**Films with (010) faces that contain sulfur: calculated ionisation energy, surface energy, minimum direct gap and electron affinity**

We calculated the ionisation energy, surface energy, minimum direct gap and electron affinity of 11 films with (010) faces that contain sulfur with LDA in VASP, and the table collects the results.

```
crystal          crystal structure    film  ionisation energy (eV)  surface energy (J/m²)  minimum direct gap (eV)  electron affinity (eV)
Pb2SeS(010)                   C2/m   4.2 Å                     5.0                   0.35                     1.59                    3.47
PdS2(010)                     Pbca   5.6 Å                     5.7                   0.61                     0.74                    5.10
Na2SO4(010)                   Fddd  11.9 Å                     6.8                   0.54                     4.57                    2.22
Bi3SbTe4S2(010)                 Cm   8.5 Å                     4.8                   0.51                     0.49                    4.45
GeSnS2(010)                     Cm   7.7 Å                     4.8                   0.33                     0.81                    4.09
Ga2S3(010)                      Cc   9.5 Å                     6.3                   0.63                     1.86                    4.43
BaSnS2(010)                 P2_1/c  11.9 Å                     3.9                   0.29                     1.79                    2.23
Sb4Te3S3(010)                 C2/m   8.2 Å                     5.1                   0.40                     0.81                    4.30
MgZn2S3(010)                    Cc   5.7 Å                     6.0                   0.71                     2.54                    3.46
ZnCdHgS3(010)                 Imm2   4.0 Å                     5.8                   0.41                     1.66                    4.15
Pt2TeSeS2(010)                  Cm   3.8 Å                     5.0                   0.81                     0.52                    4.58
```

Comparing any two crystals, the one with the larger minimum direct gap usually has the smaller electron affinity. For Ga2S3(010) and Pb2SeS(010), the minimum direct gap is 1.86 eV and 1.59 eV, and the electron affinity is 4.43 eV and 3.47 eV. Here the crystal with the larger minimum direct gap has the larger electron affinity, against the tendency.